Calculated mean nearest-neighbour distance and Fermi velocity for crystals of two elements

Below are 14 crystals of two elements. For each, the table gives mean nearest-neighbour distance and Fermi velocity, calculated with r2SCAN-L in VASP 6.6.1.

```
crystal  structure  mean nearest-neighbour distance (Å)  mean Fermi velocity (×10⁵ m/s)
Ag3Sn        Fm-3m                               2.9360                           11.38
AuSn     NiAs type                               2.8716                           11.31
Al2Cu       I4/mmm                               2.6185                           11.23
ZrN      rock salt                               2.2959                            9.93
AlCu3       I4/mmm                               2.5711                            9.75
PdTe     rock salt                               2.7995                            9.37
Cu3Pt       I4/mmm                               2.6140                            7.38
WN         WC type                               2.2038                            6.80
TaGe     rock salt                               2.6240                            5.82
Ni3Sn        Fm-3m                               2.5555                            4.63
VGa         P4/mmm                               2.6368                            3.91
TiCu        P4/nmm                               2.5920                            3.74
TiRh        P4/mmm                               2.6991                            3.46
AuPd3         Cmmm                               2.8193                            2.59
```

At the top of the range is Ag3Sn, with the largest mean nearest-neighbour distance: 2.9360 Å. At the bottom is WN, with 2.2038 Å. No clear link between mean nearest-neighbour distance and Fermi velocity appears here. AlCu3 and Ni3Sn have nearly the same mean nearest-neighbour distance, 2.5711 Å and 2.5555 Å. Their Fermi velocity differs clearly: 9.75 ×10⁵ m/s against 4.63 ×10⁵ m/s.